The table below lists the volume per atom, lattice parameter b and lattice parameter c of 13 crystals of space group Ccce, all calculated with r2SCAN in VASP.

```
crystal	volume per atom (Å³)	b (Å)	c (Å)
PtSn4	23.95	11.4665	6.4507
PtSi4	15.29	9.9060	5.5624
In4Au	24.93	12.0682	6.4252
Al4Pt	17.49	11.5998	5.5074
AuSi4	16.24	10.2959	5.6371
AuSn4	25.34	11.8891	6.4787
CuSn4	24.03	12.0761	6.2979
AgSn4	25.70	12.2188	6.4908
PdSn4	24.06	11.5721	6.4379
AuGe4	19.02	10.7574	5.8891
NiSn4	22.67	11.5309	6.2752
Mg4Pd	21.78	11.3590	6.1849
PdSb4	25.29	12.0780	6.5891
```

If you sort by volume per atom, AgSn4 comes out on top with 25.70 Å³, while PtSi4 sits at the bottom with 15.29 Å³. As a rule of thumb for this set, the larger the volume per atom, the larger the lattice parameter c, with some exceptions.

The trend does not hold for In4Au and PtSn4. In4Au has a larger volume per atom than PtSn4 (24.93 Å³ and 23.95 Å³). Its lattice parameter c of 6.4252 Å is still smaller than the 6.4507 Å of PtSn4. The mean volume per atom is 24.29 Å³ for the 6 crystals that contain tin and 20.01 Å³ for all the others. Take AuSi4 16.24 Å³, AuGe4 19.02 Å³, AuSn4 25.34 Å³: a single element moves down its group from one entry to the next, and the volume per atom goes up every time.